## Crystals of space group P3m1: shear modulus and elastic constant C33

Here are 11 crystals of space group P3m1 with their shear modulus and elastic constant C33, all calculated with SevenNet-0 in SevenNet.

\begin{tabular}{lrr}
\hline
crystal & shear modulus (GPa) & C33 (GPa) \\
\hline
Cd2AsI & 6.12 & 18 \\
RbTlSnF6 & 7.98 & 29 \\
Pb6TeSe5 & 4.50 & 58 \\
In3TlAs4 & 14.50 & 66 \\
Hg2SeS & 10.47 & 69 \\
Zn4TeSe3 & 18.41 & 92 \\
ScAgS2 & 16.47 & 95 \\
Zn3Cd3Se2S4 & 18.55 & 97 \\
Ni3Si5Sb & 21.51 & 165 \\
GaCo3Cu4 & 34.23 & 225 \\
ZrSi5C6 & 72.11 & 391 \\
\hline
\end{tabular}

As a rule, though not a strict one, a crystal with a higher shear modulus also has a higher elastic constant C33. Compare Cd2AsI with Pb6TeSe5. The shear modulus is 6.12 GPa for Cd2AsI and 4.50 GPa for Pb6TeSe5. The elastic constant C33 is 18 GPa and 58 GPa. So Cd2AsI has the higher shear modulus and yet the lower elastic constant C33. Of all the crystals here, ZrSi5C6 comes out with the highest shear modulus (72.11 GPa), while Pb6TeSe5 has the lowest (4.50 GPa).